## Minimum direct gap, static permittivity and refractive index calculated for crystals of space group Immm

The table below gives the minimum direct gap, static permittivity and refractive index for 9 crystals of space group Immm. All values were obtained from PBEsol calculations carried out in Quantum ESPRESSO.

<table>
<tr><th>crystal</th><th>minimum direct gap (eV)</th><th>static relative permittivity</th><th>long-wavelength refractive index</th></tr>
<tr><td>Cs3BrCl2</td><td>4.5</td><td>6.22</td><td>1.597</td></tr>
<tr><td>CsO</td><td>1.8</td><td>7.86</td><td>1.811</td></tr>
<tr><td>LiC</td><td>3.5</td><td>6.19</td><td>1.849</td></tr>
<tr><td>Li2AgCl3</td><td>3.5</td><td>19.80</td><td>1.936</td></tr>
<tr><td>Mg2ZnO3</td><td>3.6</td><td>14.14</td><td>1.962</td></tr>
<tr><td>Si2GeSnO8</td><td>2.5</td><td>14.55</td><td>2.003</td></tr>
<tr><td>SiGe3O8</td><td>2.3</td><td>13.58</td><td>2.034</td></tr>
<tr><td>Hf2SeN2</td><td>2.0</td><td>25.08</td><td>2.882</td></tr>
<tr><td>Sc2InN3</td><td>1.6</td><td>43.77</td><td>3.077</td></tr>
</table>

The static permittivity ranges from 6.19 for LiC to 43.77 for Sc2InN3. For the majority of entries, a crystal whose refractive index is higher than that of another also has a higher static permittivity. This trend is not without exceptions. SiGe3O8 has a higher refractive index than Li2AgCl3 (2.034 against 1.936), yet its static permittivity is lower (13.58 against 19.80).